**Table of net spin moment per atom and band gap for crystals of three elements**

Below you'll find 8 crystals of three elements with their net spin moment per atom and band gap. These are calculated values. The method was PBE+U, run in GPAW. Before these calculations, the structures were relaxed with PBE. The mean atomic mass was not calculated. It is read off from the formula of each crystal.

\begin{tabular}{lrrr}
\hline
crystal & net moment per atom (μB) & mean atomic mass (u) & band gap (eV) \\
\hline
MnCd3O4 (P4/mmm) & 0.0 & 57.0 & 0.000 \\
CrFeO3 (R32) & 0.0 & 31.2 & 2.648 \\
Mn3SnO (P-4m2) & 0.0 & 59.9 & 0.000 \\
Cu2As2O7 (C2/m) & 0.2 & 35.4 & 1.489 \\
TiFe3O6 (R3) & 0.4 & 31.1 & 0.767 \\
Fe2TeO6 (P4\_2/mnm) & 1.1 & 37.3 & 0.000 \\
Mn3TeO6 (R-3) & 1.5 & 38.8 & 0.531 \\
Fe2CoO4 (spinel) & 1.9 & 33.5 & 0.778 \\
\hline
\end{tabular}

Mean atomic mass and band gap mostly move in opposite directions. Where the mean atomic mass is higher, the band gap is usually smaller. Cu2As2O7 is one case that doesn't fit. Its mean atomic mass of 35.4 u is higher than the 31.1 u of TiFe3O6. Its band gap of 1.489 eV is larger than the 0.767 eV of TiFe3O6.